**Table of transverse speed of sound, density, formation energy and Young's modulus for crystals of space group Cm**

What follows are calculated transverse speed of sound, density, formation energy and Young's modulus for 9 crystals of space group Cm. I did the calculations in UPET 0.3.1 at the PET-MAD-S 1.6 level.

| crystal | transverse speed of sound (km/s) | density (g/cm³) | formation energy (eV/atom) | Young's modulus (GPa) |
|---|---|---|---|---|
| Cs2Rb2Se3S3 | 1.517 | 3.70 | -1.0004 | 21 |
| Sr2Pb2Bi2AsCl3 | 1.289 | 6.18 | -1.2400 | 28 |
| Ga4Te2SeS3 | 2.178 | 4.42 | -0.7031 | 51 |
| Pt2TeSe2S | 1.635 | 8.65 | -0.4485 | 58 |
| GaIn4Sb3P2 | 2.187 | 5.34 | -0.2442 | 66 |
| Al8GaInP10 | 4.019 | 2.81 | -0.6729 | 114 |
| Y5GaN6 | 3.176 | 5.07 | -1.5864 | 134 |
| TaNbMo3 | 2.659 | 11.24 | -0.1026 | 206 |
| ZrTaNb4N6 | 4.772 | 9.03 | -1.4217 | 485 |

The Young's modulus ranges from 21 GPa for Cs2Rb2Se3S3 up to 485 GPa for ZrTaNb4N6. There is a loose tendency for crystals with a higher transverse speed of sound to have a higher Young's modulus too. Al8GaInP10 and TaNbMo3 don't fit the trend. Although Al8GaInP10 has the higher transverse speed of sound (4.019 km/s versus 2.659 km/s), its Young's modulus is lower: 114 GPa against 206 GPa. Split by whether they contain selenium, the crystals give mean Young's moduli of 43 GPa (those 3) and 172 GPa (the rest).